For 15 crystals that contain silicon, the mean nearest-neighbour distance and density were calculated with PBE using CP2K and are given below.

```
crystal     structure  mean nearest-neighbour distance (Å)  density (g/cm³)
Pd2Pt4Si3        Amm2                                 2.46            13.50
Pd2Si           P-62m                                 2.48             9.18
ZrTaSiC           R3m                                 2.35             8.58
Nb2W2Si7Ge         Pm                                 2.65             7.88
TaSiC2           P3m1                                 1.97             7.86
Si2Ge3Pb         Imm2                                 2.48             5.27
Ni3PdSi8       P4/mmm                                 2.37             4.96
SiGe5           I-4m2                                 2.47             4.62
Si3Ge3N8           Pm                                 1.78             4.20
SiGe3N4O2          P1                                 1.75             4.03
SiC3              R3m                                 1.65             3.25
Si3GeP4SeO         P1                                 2.10             3.00
Si4C               C2                                 2.06             2.63
MgSi2B2          Pnnm                                 2.10             2.42
SiGeO4           Ima2                                 1.66             2.17
```

As a tendency, the mean nearest-neighbour distance is larger for the crystals with a higher density. SiGe3N4O2 does not follow this tendency: its density is higher than that of MgSi2B2 (4.03 g/cm³ compared with 2.42 g/cm³), yet its mean nearest-neighbour distance is smaller (1.75 Å compared with 2.10 Å). Nb2W2Si7Ge and Pd2Pt4Si3 form another exception. Although Pd2Pt4Si3 has the higher density of the two, at 13.50 g/cm³ compared with 7.88 g/cm³, its mean nearest-neighbour distance of 2.46 Å is smaller than the 2.65 Å of Nb2W2Si7Ge. Averaged over the 3 crystals that contain palladium, the density is 9.21 g/cm³, compared with 4.66 g/cm³ for the rest. Pd2Pt4Si3 shows the highest density in the table, 13.50 g/cm³, while SiGeO4 shows the lowest, 2.17 g/cm³.